For 10 crystals of two elements, the table gives the maximum atomic spin moment and degree of spin polarisation near the Fermi level calculated with optB88-vdW in VASP 6.6.1. PBE was used beforehand to relax the crystal structures.

```json
[
  {"crystal": "Ni5Pd2", "structure": "Immm", "max. spin moment of an atom (μB)": 0.74, "degree of spin polarisation (%)": 79.54},
  {"crystal": "FeB", "structure": "Pnma", "max. spin moment of an atom (μB)": 1.20, "degree of spin polarisation (%)": 74.66},
  {"crystal": "Fe2Ni5", "structure": "Immm", "max. spin moment of an atom (μB)": 2.64, "degree of spin polarisation (%)": 69.44},
  {"crystal": "Ni3Pt", "structure": "C2/m", "max. spin moment of an atom (μB)": 0.68, "degree of spin polarisation (%)": 69.23},
  {"crystal": "Fe5Ni", "structure": "Cmmm", "max. spin moment of an atom (μB)": 2.58, "degree of spin polarisation (%)": 51.40},
  {"crystal": "Mn2Ni5", "structure": "Immm", "max. spin moment of an atom (μB)": 3.34, "degree of spin polarisation (%)": 44.27},
  {"crystal": "FeNi", "structure": "P4/mmm", "max. spin moment of an atom (μB)": 2.59, "degree of spin polarisation (%)": 43.70},
  {"crystal": "FeNi", "structure": "P4mm", "max. spin moment of an atom (μB)": 2.61, "degree of spin polarisation (%)": 42.80},
  {"crystal": "CrAs", "structure": "NiAs type", "max. spin moment of an atom (μB)": 2.52, "degree of spin polarisation (%)": 23.66},
  {"crystal": "IrRu", "structure": "CsCl type", "max. spin moment of an atom (μB)": 0.45, "degree of spin polarisation (%)": 6.30}
]
```

For this set of crystals, degree of spin polarisation near the Fermi level and maximum atomic spin moment vary without any clear connection.